### Calculated volume per atom and band gap of crystals of three elements

The 15 crystals of three elements in the table below are compared by their volume per atom and band gap, which were computed with SIESTA 5.4.2 at the PBE+U level.

```
crystal   structure  volume per atom (Å³)  band gap (eV)
LiCoO2         R-3m                 8.265           2.49
Mg2SiO4      spinel                 9.756           4.52
MgTiO3          R-3                10.746           3.68
ZrTiO4         P2_1                11.089           2.63
LiCrF4     I4_1/amd                11.483           1.84
FeSO4          Cmcm                11.753           2.41
LuVO4        I4_1/a                11.755           2.70
MgSeO4         Cmcm                12.803           2.21
BiVO4        I4_1/a                13.399           2.40
NaAuO2         C2/m                14.133           0.96
WMoO6          P2_1                14.439           1.13
CdSeO4         Cmcm                14.621           1.40
Nb2Pb3O8         C2                16.956           2.92
Ta3VS10        Amm2                28.200           0.51
NbVSe5       Pmn2_1                28.969           0.00
```

The two ends of the range of volume per atom are NbVSe5, with the largest volume per atom of 28.969 Å³, and LiCoO2, with the smallest volume per atom of 8.265 Å³. Crystals with a larger volume per atom tend to have a smaller band gap, although this is a general tendency and not a strict rule. Nb2Pb3O8 does not follow this trend, however: its volume per atom is larger than that of LiCrF4 (16.956 Å³ against 11.483 Å³), yet its band gap, 2.92 eV, is larger than the 1.84 eV of LiCrF4. A mean volume per atom of 12.476 Å³ is found for the 12 crystals that contain oxygen, against 22.884 Å³ for all the others.